The table lists the maximum gap near the Fermi level, distance to the site's neighbours and change in volume per atom of 13 arsenic-doped crystals that contain tellurium, all calculated with PBEsol in VASP 6.6.1.

```
crystal     crystal structure                                                             defect  max. gap near the Fermi level (eV)  mean distance to neighbours (Å)  change in volume (%)
BeTe              zinc blende                                         As-doped, cell of 54 atoms                               0.921                           2.7513                   1.7
Ga2TeSO                  Imm2                                         As-doped, cell of 30 atoms                               0.928                           2.4371                  -1.0
Mg4Te3Se                P-4m2                                         As-doped, cell of 32 atoms                               1.600                           2.6247                   0.2
Zn4TeSe2S                Pmm2                                         As-doped, cell of 32 atoms                               0.834                           2.4070                  -1.8
CdTe                     Imm2  As-doped, +1% biaxial strain in the (110) plane, cell of 32 atoms                               0.462                           2.5900                  -1.2
MgCdTe2                  P3m1                                         As-doped, cell of 36 atoms                               1.178                           2.5931                  -1.3
CaY2Te2Se2               P2/m                                         As-doped, cell of 28 atoms                               0.321                           2.8490                   0.3
ZnCd3Te3Se                R3m                                         As-doped, cell of 32 atoms                               0.453                           2.4759                  -1.7
TiRuTe           half-Heusler                                         As-doped, cell of 24 atoms                               0.683                           2.5752                  -1.2
MgZn2Te3                 P3m1                                         As-doped, cell of 24 atoms                               1.252                           2.4245                  -2.1
Mg2ZnCdTe4                 Cm                                         As-doped, cell of 32 atoms                               1.220                           2.5589                  -1.5
Be4Te3Se                P-43m                                         As-doped, cell of 32 atoms                               1.659                           2.2202                  -1.9
MgTe                 wurtzite                                         As-doped, cell of 36 atoms                               2.280                           2.5746                  -1.2
```

The distance to the site's neighbours ranges from 2.2202 Å for As-doped Be4Te3Se to 2.8490 Å for As-doped CaY2Te2Se2. A larger distance to the site's neighbours usually goes with a larger change in volume per atom, although the trend is not strict. One exception involves As-doped MgCdTe2 and As-doped Ga2TeSO. Although As-doped MgCdTe2 has the larger distance to the site's neighbours, with 2.5931 Å against 2.4371 Å, its change in volume per atom of -1.3 % is smaller than that of As-doped Ga2TeSO, -1.0 %.